### Outward shift of the neighbours and maximum shift of a host atom in a set of point defects in crystals that contain phosphorus

We calculated the outward shift of the neighbours and maximum shift of a host atom of 19 point defects in crystals that contain phosphorus with MACE-MPA-0, using MACE, and the results are collected in the table.

| crystal | crystal structure | defect | mean outward shift of neighbours (Å) | max. shift of a host atom (Å) |
|---|---|---|---|---|
| MoP | WC type | Mo-on-P antisite, +2.4% biaxial strain in the (0001) plane, cell of 36 atoms | 0.1 | 0.17 |
| Al4AsP3 | Amm2 | Al-on-As antisite, cell of 32 atoms | 0.1 | 0.09 |
| AlGa2InP4 | R3m | Al-on-P antisite (site 3 of 8), cell of 48 atoms | 0.1 | 0.13 |
| GaP | R-3m | Ga-on-P antisite, cell of 28 atoms | 0.1 | 0.07 |
| TaP2 | I4/mmm | Ta-on-P antisite, cell of 27 atoms | 0.0 | 0.26 |
| Ta2BP | R-3m | Ta vacancy, cell of 27 atoms | 0.0 | 0.09 |
| Ga5InAs5P | Cm | P-on-Ga antisite (site 2 of 5), cell of 36 atoms | 0.0 | 0.07 |
| In3AsP2 | P3m1 | P-on-As antisite, cell of 24 atoms | -0.1 | 0.08 |
| Al5As2P3 | R3m | P-on-As antisite (site 2 of 2), cell of 30 atoms | -0.1 | 0.08 |
| GaAlP2 | P3m1 | P-on-Al antisite, cell of 36 atoms | -0.1 | 0.11 |
| Li5PCl2 | P2/m | Li vacancy (site 1 of 5), cell of 31 atoms | -0.1 | 0.40 |
| GaInSbP | R3m | Ga-on-In antisite (next to 1 P and 3 Sb), cell of 32 atoms | -0.1 | 0.14 |
| Al2InP3 | Imm2 | Al-on-In antisite, cell of 30 atoms | -0.1 | 0.15 |
| AlGa2P3 | P3m1 | Ga vacancy (site 1 of 2), cell of 23 atoms | -0.1 | 0.16 |
| Al5GaAs4P2 | Cm | Al vacancy (site 2 of 3), cell of 35 atoms | -0.2 | 0.31 |
| GaInP2 | R3m | P vacancy (next to 3 Ga and 1 In), +1.5% biaxial strain in the (0001) plane, cell of 27 atoms | -0.2 | 0.90 |
| Al2In3SbP4 | Cm | P vacancy (site 3 of 4), cell of 29 atoms | -0.3 | 1.60 |
| Al2AsP | R3m | As vacancy, +1.2% biaxial strain in the (0001) plane, cell of 27 atoms | -0.4 | 0.38 |
| Ga3In2Sb2P3 | R3m | P vacancy (next to 4 Ga), cell of 29 atoms | -0.5 | 1.76 |

Averaged over the 3 crystals that contain antimony, the maximum shift of a host atom comes to 1.17 Å. For the remaining crystals the mean is 0.22 Å. On the whole, crystals with a larger maximum shift of a host atom have a smaller outward shift of the neighbours, though there are exceptions. One exception is the Mo-on-P antisite in MoP compared with the P-on-As antisite in In3AsP2. Although the maximum shift of a host atom of the Mo-on-P antisite in MoP is larger, at 0.17 Å against 0.08 Å, its outward shift of the neighbours of 0.1 Å is larger than the -0.1 Å of the P-on-As antisite in In3AsP2.